Calculated values of maximum gap near the Fermi level, substitution energy, change in volume per atom and distance to the site's neighbours are given for 11 aluminium-doped crystals. All calculations were carried out in GPAW 26.7.0 at the PBE level.

<table>
<tr><th>crystal</th><th>crystal structure</th><th>defect</th><th>max. gap near the Fermi level (eV)</th><th>substitution energy (eV)</th><th>change in volume (%)</th><th>mean distance to neighbours (Å)</th></tr>
<tr><td>SiSnC2</td><td>R3m</td><td>Al-doped, cell of 28 atoms</td><td>1.11</td><td>0.57</td><td>0.8</td><td>2.09</td></tr>
<tr><td>SnC7</td><td>P-43m</td><td>Al-doped, cell of 32 atoms</td><td>1.51</td><td>-4.05</td><td>-3.2</td><td>1.83</td></tr>
<tr><td>ZnSe</td><td>zinc blende</td><td>Al-doped, cell of 32 atoms</td><td>1.11</td><td>0.90</td><td>1.8</td><td>2.46</td></tr>
<tr><td>Cd3SeS2</td><td>P3m1</td><td>Al-doped, cell of 36 atoms</td><td>0.86</td><td>0.17</td><td>-0.3</td><td>2.44</td></tr>
<tr><td>LiC</td><td>Immm</td><td>Al-doped, −1.5% biaxial strain in the (100) plane, cell of 32 atoms</td><td>1.05</td><td>3.41</td><td>3.3</td><td>1.84</td></tr>
<tr><td>Si3Sn</td><td>R3</td><td>Al-doped, cell of 24 atoms</td><td>0.26</td><td>0.18</td><td>-1.6</td><td>2.53</td></tr>
<tr><td>BN</td><td>wurtzite</td><td>Al-doped, cell of 48 atoms</td><td>5.20</td><td>2.23</td><td>3.0</td><td>1.78</td></tr>
<tr><td>Cu2ZnSnS4</td><td>I-4</td><td>Al-doped, cell of 32 atoms</td><td>0.56</td><td>-1.54</td><td>-1.9</td><td>2.30</td></tr>
<tr><td>Si7Ge3</td><td>Imm2</td><td>Al-doped, cell of 30 atoms</td><td>0.46</td><td>0.62</td><td>0.4</td><td>2.44</td></tr>
<tr><td>SiC</td><td>P6_3mc</td><td>Al-doped, cell of 48 atoms</td><td>1.83</td><td>1.62</td><td>0.7</td><td>1.99</td></tr>
<tr><td>ZnCdSeS</td><td>Pmm2</td><td>Al-doped, cell of 32 atoms</td><td>0.92</td><td>0.21</td><td>-0.1</td><td>2.39</td></tr>
</table>

At the upper end of the range of substitution energy lies Al-doped LiC with 3.41 eV. At the lower end lies Al-doped SnC7 with -4.05 eV. A tendency is seen for the change in volume per atom to be larger where the substitution energy is higher. An exception to this tendency is Al-doped Si3Sn: its substitution energy is higher than that of Al-doped Cd3SeS2 (0.18 eV against 0.17 eV), yet its change in volume per atom is smaller (-1.6 % against -0.3 %). Averaged over the 4 crystals that contain tin, the substitution energy is -1.21 eV. For the other crystals the average is 1.31 eV. Only neutral defects are included, and their energies are taken relative to the pure elements with which atoms are exchanged.